The table below lists band gaps for 10 crystals of space group P3m1, calculated with LDA in ABINIT. Before the calculations, each structure was relaxed with PBEsol. The mean atomic mass needs no calculation. It is fixed by the formula.

```json
[
  {"crystal": "AlGaBi2", "band gap (eV)": 0.000, "mean atomic mass (u)": 128.7},
  {"crystal": "Hg2SeS", "band gap (eV)": 0.000, "mean atomic mass (u)": 128.1},
  {"crystal": "Cd2SeS", "band gap (eV)": 0.512, "mean atomic mass (u)": 84.0},
  {"crystal": "Ca2BiCl", "band gap (eV)": 0.836, "mean atomic mass (u)": 81.1},
  {"crystal": "Y2GaN3", "band gap (eV)": 0.978, "mean atomic mass (u)": 48.3},
  {"crystal": "Zn3Se2S", "band gap (eV)": 1.215, "mean atomic mass (u)": 64.4},
  {"crystal": "YAl7N8", "band gap (eV)": 2.560, "mean atomic mass (u)": 24.4},
  {"crystal": "AlB2N3", "band gap (eV)": 3.479, "mean atomic mass (u)": 15.1},
  {"crystal": "Zn2SeS", "band gap (eV)": 1.338, "mean atomic mass (u)": 60.4},
  {"crystal": "SiSn2C", "band gap (eV)": 0.000, "mean atomic mass (u)": 69.4}
]
```

In most pairs of crystals, the one with the higher mean atomic mass has the smaller band gap. Cd2SeS and SiSn2C do not fit this pattern. Mean atomic mass is higher for Cd2SeS (84.0 u against 69.4 u), while its band gap is larger (0.512 eV against 0.000 eV).